Titanium interstitials: maximum shift of a host atom and defect formation energy

MACE was used with MACE-MPA-0 to calculate the maximum shift of a host atom and defect formation energy of the 14 titanium interstitials tabulated below.

```json
[
  {"crystal": "HfTiS4", "crystal structure": "Pc", "defect": "Ti interstitial, cell of 25 atoms", "max. shift of a host atom (Å)": 0.51, "defect formation energy (eV)": -1.5},
  {"crystal": "ZrTi2GeO8", "crystal structure": "Cm", "defect": "Ti interstitial, cell of 37 atoms", "max. shift of a host atom (Å)": 0.82, "defect formation energy (eV)": -0.7},
  {"crystal": "ZrTi3O8", "crystal structure": "P2", "defect": "Ti interstitial, cell of 25 atoms", "max. shift of a host atom (Å)": 0.30, "defect formation energy (eV)": -0.3},
  {"crystal": "TiTaSi2", "crystal structure": "R-3m", "defect": "Ti interstitial, cell of 29 atoms", "max. shift of a host atom (Å)": 1.17, "defect formation energy (eV)": 0.0},
  {"crystal": "Y3Ti3Al2C2", "crystal structure": "P4mm", "defect": "Ti interstitial, cell of 31 atoms", "max. shift of a host atom (Å)": 1.06, "defect formation energy (eV)": 0.2},
  {"crystal": "Zr2HfTiO8", "crystal structure": "C222", "defect": "Ti interstitial, cell of 37 atoms", "max. shift of a host atom (Å)": 0.81, "defect formation energy (eV)": 0.3},
  {"crystal": "TiPtGe", "crystal structure": "half-Heusler", "defect": "Ti interstitial, cell of 49 atoms", "max. shift of a host atom (Å)": 0.13, "defect formation energy (eV)": 0.4},
  {"crystal": "HfTi2NbO8", "crystal structure": "Cm", "defect": "Ti interstitial, cell of 37 atoms", "max. shift of a host atom (Å)": 2.55, "defect formation energy (eV)": 0.7},
  {"crystal": "Ti3Co20B6", "crystal structure": "Fm-3m", "defect": "Ti interstitial, cell of 30 atoms", "max. shift of a host atom (Å)": 0.12, "defect formation energy (eV)": 0.9},
  {"crystal": "Hf3TiO8", "crystal structure": "I-42m", "defect": "Ti interstitial, cell of 25 atoms", "max. shift of a host atom (Å)": 0.35, "defect formation energy (eV)": 1.9},
  {"crystal": "ZrTiH2", "crystal structure": "Pmmm", "defect": "Ti interstitial, cell of 33 atoms", "max. shift of a host atom (Å)": 1.14, "defect formation energy (eV)": 2.1},
  {"crystal": "Ti3Ta3Al2C4", "crystal structure": "P-3m1", "defect": "Ti interstitial, cell of 49 atoms", "max. shift of a host atom (Å)": 1.72, "defect formation energy (eV)": 2.6},
  {"crystal": "Ti", "crystal structure": "hcp", "defect": "Ti interstitial, cell of 37 atoms", "max. shift of a host atom (Å)": 0.38, "defect formation energy (eV)": 2.8},
  {"crystal": "BaTiO3", "crystal structure": "C222_1", "defect": "Ti interstitial, cell of 31 atoms", "max. shift of a host atom (Å)": 0.96, "defect formation energy (eV)": 2.9}
]
```

Across these entries, maximum shift of a host atom does not follow defect formation energy in any obvious way. The largest maximum shift of a host atom in the table belongs to the Ti interstitial in HfTi2NbO8 (2.55 Å), and the smallest to the Ti interstitial in Ti3Co20B6 (0.12 Å).

Only neutral defects are included. Their energies are for atoms exchanged with the pure elements.